Surface energy, minimum direct gap and ionisation energy of films with (11-20) faces

The following table covers 13 films with (11-20) faces. Their surface energy, minimum direct gap and ionisation energy are not measured values but results of r2SCAN calculations that I carried out with VASP.

| crystal | crystal structure | film | surface energy (J/m²) | minimum direct gap (eV) | ionisation energy (eV) |
|---|---|---|---|---|---|
| Al2O3(11-20) | R3m | 4.5 Å | 1.688 | 3.819 | 6.7 |
| MgO(11-20) | wurtzite | 5.0 Å | 1.597 | 3.375 | 5.6 |
| PbSbAsO6(11-20) | P312 | 10.4 Å | 0.929 | 3.083 | 7.4 |
| MgZnO2(11-20) | P-6m2 | 7.0 Å | 1.260 | 2.844 | 4.9 |
| GaInP2(11-20) | P3m1 | 4.0 Å | 0.556 | 2.267 | 5.9 |
| MgZn2Cd2Te5(11-20) | R3m | 6.7 Å | 0.308 | 2.203 | 5.6 |
| Zn2HgTe3(11-20) | P3m1 | 4.4 Å | 0.188 | 2.166 | 5.5 |
| AlGaInAs3(11-20) | P3m1 | 4.2 Å | 0.541 | 2.114 | 5.6 |
| CdHgTeSe(11-20) | P3m1 | 6.8 Å | 0.190 | 1.568 | 5.7 |
| InAlSb2(11-20) | P3m1 | 6.7 Å | 0.489 | 1.178 | 5.2 |
| GaCuO2(11-20) | R-3m | 8.9 Å | 1.188 | 0.995 | 4.8 |
| In5Sb2AsP2(11-20) | R3m | 6.5 Å | 0.528 | 0.843 | 5.1 |
| BaAgAs(11-20) | P6_3/mmc | 6.8 Å | 0.830 | 0.185 | 3.7 |

Al2O3(11-20) has the largest minimum direct gap in the table, at 3.819 eV, while BaAgAs(11-20) has the smallest, at 0.185 eV. As a tendency, the ionisation energy and the minimum direct gap rise together: the crystals whose ionisation energy is higher are mostly those whose minimum direct gap is larger.

CdHgTeSe(11-20) does not fit this tendency: its ionisation energy is higher than that of MgZnO2(11-20) (5.7 eV against 4.9 eV), yet its minimum direct gap is smaller (1.568 eV against 2.844 eV). MgO(11-20) and CdHgTeSe(11-20) have nearly the same ionisation energy (5.6 eV and 5.7 eV), yet their minimum direct gaps differ clearly: 3.375 eV against 1.568 eV. Crystals that contain oxygen, of which there are 5, average 2.823 eV in minimum direct gap, while the others average 1.565 eV.